Values of change in volume per atom and distance to the site's neighbours for point defects in crystals that contain arsenic

Calculations with SevenNet-0+D3(BJ) in SevenNet 0.13.0 gave change in volume per atom and distance to the site's neighbours for 10 point defects in crystals that contain arsenic. The table collects the results.

<table>
<tr><th>crystal</th><th>crystal structure</th><th>defect</th><th>change in volume (%)</th><th>mean distance to neighbours (Å)</th></tr>
<tr><td>CaMg2As2</td><td>P-3m1</td><td>Si-doped, cell of 30 atoms</td><td>0.513</td><td>2.7870</td></tr>
<tr><td>AlGa2AsP2</td><td>P3m1</td><td>Pb-doped, cell of 24 atoms</td><td>3.744</td><td>2.6419</td></tr>
<tr><td>Al4As3P</td><td>P-43m</td><td>Sn-doped, cell of 32 atoms</td><td>1.160</td><td>2.6017</td></tr>
<tr><td>InAs</td><td>zinc blende</td><td>Hf-doped, cell of 54 atoms</td><td>−0.233</td><td>2.5642</td></tr>
<tr><td>GaAl3As4</td><td>P-4m2</td><td>Zn-doped, cell of 32 atoms</td><td>0.146</td><td>2.4584</td></tr>
<tr><td>Ga2SbAs</td><td>P3m1</td><td>Si-doped, cell of 36 atoms</td><td>−1.511</td><td>2.4240</td></tr>
<tr><td>Ga5InAsP5</td><td>P3m1</td><td>5% Ti</td><td>0.139</td><td>2.3867</td></tr>
<tr><td>Al3AsP2</td><td>Cm</td><td>12.5% S</td><td>−0.851</td><td>2.3721</td></tr>
<tr><td>YAsO4</td><td>I4_1/a</td><td>Hf-doped, cell of 24 atoms</td><td>−2.667</td><td>2.2403</td></tr>
<tr><td>Ga4SbAs2P</td><td>P3m1</td><td>C-doped, cell of 32 atoms</td><td>−2.612</td><td>2.0969</td></tr>
</table>

A larger change in volume per atom mostly goes with a larger distance to the site's neighbours. This is a tendency, not a strict rule. The tendency fails for Pb-doped AlGa2AsP2 and Si-doped CaMg2As2. The change in volume per atom is 3.744 % for Pb-doped AlGa2AsP2 and 0.513 % for Si-doped CaMg2As2. The distance to the site's neighbours is 2.6419 Å for Pb-doped AlGa2AsP2 and 2.7870 Å for Si-doped CaMg2As2, so that of Pb-doped AlGa2AsP2 is smaller.